**Formation energy and maximum atomic spin moment of selected crystals that contain cobalt**

Calculation setup: PBE+U, code VASP 6.6.1. The table gives formation energy and maximum atomic spin moment for 10 crystals that contain cobalt. Unlike the other columns, mean atomic mass follows from the formula and was not calculated.

| crystal | formation energy (eV/atom) | mean atomic mass (u) | max. spin moment of an atom (μB) |
|---|---|---|---|
| Cs2RbCoO3 (P2_13) | −1.498 | 65 | 2.9 |
| Tl2CoAuF6 (P-1) | −1.868 | 78 | 2.8 |
| Sr2CoReO6 (I4/m) | −2.473 | 52 | 2.5 |
| CoAg10Pb3O12 (C2) | −0.772 | 75 | 3.0 |
| LaCoSi2O7 (Cmme) | −2.905 | 33 | 2.0 |
| Co6Cu4SO12 (Fmm2) | −0.948 | 36 | 2.8 |
| CsRb2Co3F9 (C2) | −2.632 | 43 | 2.8 |
| Na3MgCo2F9 (P4/mmm) | −2.844 | 25 | 2.8 |
| LaGdCo4Ni6 (Pmmm) | −0.191 | 74 | 7.0 |
| Co2PdP2O8 (P2_1/c) | −1.968 | 32 | 2.8 |

- As a rule, formation energy and maximum atomic spin moment go up together here: a higher formation energy mostly comes with a larger maximum atomic spin moment.
- Sr2CoReO6 goes against this: its formation energy is higher than that of Na3MgCo2F9 (−2.473 eV/atom against −2.844 eV/atom), yet its maximum atomic spin moment is smaller (2.5 μB against 2.8 μB).
- For the 3 entries that contain fluorine, the average formation energy comes to −2.448 eV/atom, and for the remainder to −1.536 eV/atom.